Computed ionisation energy, minimum direct gap and electron affinity, films that contain silicon

Scope: 6 films that contain silicon. Quantities: ionisation energy, minimum direct gap and electron affinity. Method: PBEsol, run in GPAW with local orbitals. Before these calculations, all structures had been relaxed with r2SCAN.

| crystal | crystal structure | film | ionisation energy (eV) | minimum direct gap (eV) | electron affinity (eV) |
|---|---|---|---|---|---|
| SrGaSiH(11-20) | P3m1 | 8.3 Å | 3.95 | 0.7 | 3.44 |
| SiGe(110) | zinc blende | 15.7 Å, H-capped | 4.27 | 0.9 | 3.41 |
| SiGeSn2(11-20) | P3m1 | 6.3 Å, H-capped | 4.85 | 1.9 | 3.22 |
| Si2Ge2SnC(11-20) | P3m1 | 3.8 Å | 4.87 | 0.8 | 4.25 |
| Si2GeSnC2(11-20) | P3m1 | 3.5 Å | 4.99 | 1.0 | 4.08 |
| SiO2(110) | C222_1 | 13.1 Å | 6.50 | 2.2 | 4.33 |

The extremes of minimum direct gap are 2.2 eV for SiO2(110) and 0.7 eV for SrGaSiH(11-20). As a rule, the ionisation energy is higher for the crystals whose minimum direct gap is larger. The tendency does not hold for SiGe(110) and Si2Ge2SnC(11-20). Although SiGe(110) has the larger minimum direct gap, 0.9 eV against 0.8 eV, its ionisation energy of 4.27 eV is lower than the 4.87 eV of Si2Ge2SnC(11-20).